For each of 14 point defects in crystals that contain strontium, the table gives the substitution energy and change in volume per atom as calculated with MACE-MPA-0+D3(BJ) in MACE.

| crystal | crystal structure | defect | substitution energy (eV) | change in volume (%) |
|---|---|---|---|---|
| SrTiO3 | I4/mcm | Au-doped, cell of 40 atoms | 10.95 | 1.24 |
| Sr3Al2O6 | I4/mmm | P-doped, cell of 44 atoms | 7.70 | 3.97 |
| BaSrZrHfO6 | P4/mmm | In-doped, cell of 40 atoms | 6.31 | 0.43 |
| Sr2TiO4 | I4/mmm | Se-doped, cell of 35 atoms | 5.84 | 5.81 |
| Sr2NbAlO6 | Fm-3m | Zn-doped, cell of 40 atoms | 5.43 | 2.23 |
| SrBi2O6 | P-31m | N-doped, cell of 27 atoms | 4.26 | 0.10 |
| SrCl2 | fluorite | S-doped, cell of 24 atoms | 3.16 | -0.87 |
| BaSrZr2O6 | I-42m | Nb-doped, cell of 40 atoms | 2.11 | -0.85 |
| Sr3P4 | Fdd2 | Si-doped, cell of 28 atoms | 0.89 | 0.47 |
| SrSi2 | P4_132 | Ni-doped, cell of 24 atoms | -0.68 | -1.36 |
| SrH4O3 | Pmc2_1 | Y-doped, cell of 32 atoms | -0.89 | -6.17 |
| Ba3SrNb2O9 | P-3m1 | Ta-doped, cell of 30 atoms | -1.20 | -0.44 |
| Sr3Ti2O7 | I4/mmm | La-doped, cell of 24 atoms | -1.21 | 0.05 |
| Sr2BrN | R-3m | O-doped, cell of 28 atoms | -3.25 | -0.44 |

The change in volume per atom and the substitution energy broadly move together: crystals with a larger change in volume per atom generally have a higher substitution energy. For La-doped Sr3Ti2O7 and S-doped SrCl2 the order is different: La-doped Sr3Ti2O7 has the larger change in volume per atom (0.05 % versus -0.87 %), while its substitution energy (-1.21 eV) is lower than that of S-doped SrCl2 (3.16 eV).

Only neutral defects are considered, with atoms exchanged with the pure elements.